For 14 crystals of space group Pmc2_1 that contain oxygen, we calculated the band gaps with r2SCAN, using VASP 6.6.1. The results are collected in the table below. Relaxation of the crystal structures had been carried out earlier, with PBE. The mean atomic mass is given for reference and follows from the formula, not from the calculations.

```
crystal     mean atomic mass (u)  band gap (eV)
TiVO4                      27.13           0.00
HfVO4                      48.90           0.00
MgCdSn2O6                  47.01           1.88
MgZnSn2O6                  42.31           2.04
Hf2TeSO10                  48.33           2.08
MgZnO2                     30.42           2.54
TiWO5                      44.53           2.59
MgZnGe2O6                  33.09           2.80
TaNbAs2O10                 41.69           3.15
TiSiO4                     23.32           4.02
MgHf2ZnO6                  54.27           4.18
ZrSiO4                     30.55           4.96
MgZnSi2O6                  24.18           5.18
HfSiO4                     45.10           5.27
```

Within this table, the band gap and the mean atomic mass show no clear relation.